Here we list Fermi velocity and density of states near the Fermi level for 9 crystals that contain tin. The calculations used PBEsol and were run in Quantum ESPRESSO. The mean atomic mass is not a calculated result. It follows from the formula.

| crystal | structure | mean atomic mass (u) | mean Fermi velocity (×10⁵ m/s) | DOS within 0.2 eV of the Fermi level (states/eV per atom) |
|---|---|---|---|---|
| AgSn | P4/mmm | 113 | 11.7 | 0.37 |
| Pt2Sn | I4/mmm | 170 | 10.5 | 0.35 |
| InNiSn | half-Heusler | 97 | 9.4 | 0.37 |
| SiGeSn2 | Fmm2 | 85 | 9.4 | 0.37 |
| NiSn | CsCl type | 89 | 6.1 | 0.55 |
| NbSn2B | R3m | 85 | 4.9 | 0.48 |
| Ni2WSn | Heusler | 105 | 2.8 | 1.11 |
| Hf2GeSn | R3m | 137 | 2.8 | 0.60 |
| FeRh2Sn | Heusler | 95 | 1.9 | 1.40 |

The density of states near the Fermi level is highest for FeRh2Sn and lowest for Pt2Sn. The values are 1.40 states/eV per atom and 0.35 states/eV per atom. The table shows a trend. Where the Fermi velocity is higher, the density of states near the Fermi level is mostly lower. Compare AgSn and Pt2Sn. AgSn has the higher Fermi velocity, 11.7 ×10⁵ m/s against 10.5 ×10⁵ m/s. But its density of states near the Fermi level is higher, 0.37 states/eV per atom against 0.35 states/eV per atom.